# Computed distance to the site's neighbours and change in volume per atom of point defects in crystals that contain antimony

This memo covers 10 point defects in crystals that contain antimony. For each one the table gives distance to the site's neighbours and change in volume per atom, as calculated with r2SCAN in GPAW.

| crystal | crystal structure | defect | mean distance to neighbours (Å) | change in volume (%) |
|---|---|---|---|---|
| AlInSbAs | P3m1 | 25% Te | 2.8944 | 4.23 |
| GaIn2Sb2As | P3m1 | Te-doped, cell of 24 atoms | 2.8594 | 1.30 |
| In4Sb3As | P-43m | 25% Sn | 2.8462 | 3.07 |
| In6Sb5As | P3m1 | 20% Sn | 2.8288 | 0.01 |
| GaIn2SbAs2 | P3m1 | 25% Sn | 2.6680 | 2.25 |
| Al2GaIn2Sb5 | Imm2 | 10% Sn | 2.6554 | 0.05 |
| InAlSb2 | P3m1 | 25% Zn | 2.6326 | -3.22 |
| In2SbAs | P-4m2 | 25% Zn | 2.5457 | -6.32 |
| NbFeSb | half-Heusler | Ge-doped, cell of 24 atoms | 2.5255 | -1.26 |
| AlIn3SbAsP2 | Pm | 16.7% Zn | 2.5060 | -3.65 |

AlInSbAs with 25% Te comes out on top for distance to the site's neighbours with 2.8944 Å, while AlIn3SbAsP2 with 16.7% Zn sits at the bottom with 2.5060 Å. In most cases a larger distance to the site's neighbours goes along with a larger change in volume per atom. Te-doped GaIn2Sb2As goes against this: its distance to the site's neighbours is larger than that of In4Sb3As with 25% Sn (2.8594 Å against 2.8462 Å), yet its change in volume per atom is smaller (1.30 % against 3.07 %). Averaged over the 7 crystals that contain arsenic, the distance to the site's neighbours is 2.7355 Å. The others average 2.6045 Å.